Computed band gap, formation energy and volume per atom for crystals that contain oxygen

Below are 14 crystals that contain oxygen. The band gap, formation energy and volume per atom shown for them are r2SCAN+rVV10 results from VASP. The mean atomic mass is given by the composition. The calculations do not produce it.

```
crystal	band gap (eV)	formation energy (eV/atom)	mean atomic mass (u)	volume per atom (Å³)
LaLuAl2O6 (Imm2)	4.92	-3.701	46.38	10.4
Mg2ZrSiO6 (R3)	5.30	-3.231	26.39	9.8
MgZrO3 (P4mm)	2.70	-3.104	32.71	14.0
LaAlO3 (P3m1)	2.91	-3.084	42.78	13.2
ScTaSn2O6 (Pmm2)	1.87	-2.565	55.93	13.6
Sn2O3 (R-3)	2.61	-1.700	57.08	16.8
ZnO (wurtzite)	1.18	-1.692	40.69	11.8
MgSn5O6 (Pmm2)	0.16	-1.625	59.49	17.1
SnPb3O4 (I4mm)	0.96	-1.413	100.54	19.0
GePb5O8 (P-1)	2.63	-1.381	88.33	15.9
ZnCdPb2O4 (P4mm)	1.37	-1.210	82.02	15.9
BiO2 (P4_2/mnm)	0.00	-1.128	80.33	15.3
Cd2CuSn3O6 (P4mm)	0.00	-1.059	61.71	16.1
ZnCdCuO3 (P4mm)	0.00	-0.873	48.22	12.6
```

The mean atomic mass and the volume per atom tend to move together. A higher mean atomic mass usually comes with a larger volume per atom. There can be exceptions. GePb5O8 and MgSn5O6 break the pattern. The mean atomic mass of GePb5O8 is higher: 88.33 u against 59.49 u. But its volume per atom is smaller: 15.9 Å³ against 17.1 Å³.

One more exception involves LaLuAl2O6 and MgZrO3. On mean atomic mass, LaLuAl2O6 is ahead with the higher value: 46.38 u against 32.71 u. On volume per atom, though, LaLuAl2O6 comes out smaller: 10.4 Å³ against 14.0 Å³. SnPb3O4 has the largest volume per atom here, 19.0 Å³. Mg2ZrSiO6 has the smallest, 9.8 Å³. Group the crystals. The 5 that contain tin have a mean volume per atom of 16.5 Å³. The remaining ones have a mean of 13.2 Å³.